**Calculated net spin moment per atom, degree of spin polarisation near the Fermi level and density of states near the Fermi level: crystals of space group P4/mmm**

This table gives calculated values of the net spin moment per atom, degree of spin polarisation near the Fermi level and density of states near the Fermi level for 10 crystals of space group P4/mmm. All values come from AM05 calculations run in Quantum ESPRESSO 7.5. Before these calculations, the structures had been relaxed with another method, PBEsol.

| crystal | net moment per atom (μB) | degree of spin polarisation (%) | DOS within 0.2 eV of the Fermi level (states/eV per atom) |
|---|---|---|---|
| MgCoO2 | 0.39 | 73.64 | 0.7 |
| CoPt | 1.14 | 64.11 | 1.1 |
| MgCrO2 | 0.51 | 55.71 | 0.6 |
| NiPt | 0.54 | 52.32 | 1.5 |
| TaFePb2O6 | 0.39 | 44.66 | 0.3 |
| FePt | 1.62 | 37.54 | 0.7 |
| Mn4Al5Ni | 0.89 | 34.44 | 0.5 |
| Mn4Al5Co | 0.90 | 29.48 | 0.5 |
| La2NiGeO6 | 0.05 | 20.94 | 0.1 |
| La2NiSnO6 | 0.04 | 10.22 | 0.2 |

- The density of states near the Fermi level and the degree of spin polarisation near the Fermi level tend to move together in this table, although not every pair of crystals follows the pattern.
- NiPt and MgCoO2 go against this tendency. The density of states near the Fermi level is 1.5 states/eV per atom for NiPt and 0.7 states/eV per atom for MgCoO2, so it is higher for NiPt, but the degree of spin polarisation near the Fermi level of NiPt is lower: 52.32 % compared with 73.64 %.
- The highest density of states near the Fermi level in the table belongs to NiPt and the lowest density of states near the Fermi level to La2NiGeO6.